## Films that contain aluminium compared by ionisation energy, electron affinity and band gap

This table holds ionisation energy, electron affinity and band gap for 8 films that contain aluminium. The values come from PBEsol calculations run in GPAW.

```
crystal          crystal structure    film  ionisation energy (eV)  electron affinity (eV)  band gap (eV)
AlInP2(11-20)                 P3m1   4.0 Å                    5.79                     3.8            2.0
AlAs(11-20)               wurtzite  10.0 Å                    5.47                     4.0            1.5
Al3InN4(11-20)                P3m1   8.0 Å                    5.39                     4.0            1.4
AlB2N3(100)                  I-4m2   6.8 Å                    5.39                     4.0            1.4
InAlN2(100)                 Pna2_1  14.3 Å                    5.37                     4.3            1.0
AlInSbP(11-20)                 R3m   8.4 Å                    4.98                     4.1            0.9
Al3Sb2As(11-20)               P3m1   8.5 Å                    5.02                     4.3            0.7
AlGa4As5(100)                 Imm2   6.0 Å                    5.10                     4.9            0.2
```

AlGa4As5(100) tops the table in electron affinity with 4.9 eV, while AlInP2(11-20) comes last with 3.8 eV. Crystals with a larger band gap mostly have a smaller electron affinity. An exception appears with InAlN2(100) (band gap 1.0 eV, electron affinity 4.3 eV) and AlInSbP(11-20) (band gap 0.9 eV, electron affinity 4.1 eV): the crystal with the larger band gap, InAlN2(100), has the larger electron affinity. Averaged over the 3 crystals that contain arsenic, the electron affinity is 4.4 eV, against 4.0 eV for the rest.